This table lists the Poisson's ratio, transverse speed of sound and estimated Vickers hardness of 8 crystals that contain aluminium. All values were calculated with PET-OMAD-S in UPET.

| crystal | structure | Poisson's ratio | transverse speed of sound (km/s) | estimated Vickers hardness (GPa) |
|---|---|---|---|---|
| Al4SbAs2P | Cm | 0.2782 | 3.068 | 5.12 |
| Al2GaInN4 | P-42m | 0.2849 | 4.111 | 13.16 |
| Al3In3P2N4 | P3m1 | 0.3351 | 3.020 | 6.45 |
| Al2InSb3 | P3m1 | 0.2709 | 2.288 | 3.79 |
| Al2GaIn3Sb6 | C2 | 0.2769 | 2.116 | 3.54 |
| GaAlSb2 | F-43m | 0.2577 | 2.377 | 4.18 |
| Al5BN6 | P31m | 0.2411 | 6.392 | 20.42 |
| AlIn2As2P | I-4m2 | 0.2953 | 2.475 | 4.41 |

Of all crystals here, Al5BN6 has the highest estimated Vickers hardness: 20.42 GPa. Al2GaIn3Sb6 has the lowest estimated Vickers hardness: 3.54 GPa. Crystals with a higher estimated Vickers hardness tend to have a higher transverse speed of sound as well. Take Al3In3P2N4 and Al4SbAs2P. The estimated Vickers hardness of Al3In3P2N4 is higher, 6.45 GPa against 5.12 GPa. But its transverse speed of sound is lower, 3.020 km/s against 3.068 km/s. The mean estimated Vickers hardness is 13.34 GPa for the 3 crystals that contain nitrogen. It is 4.21 GPa for all the others.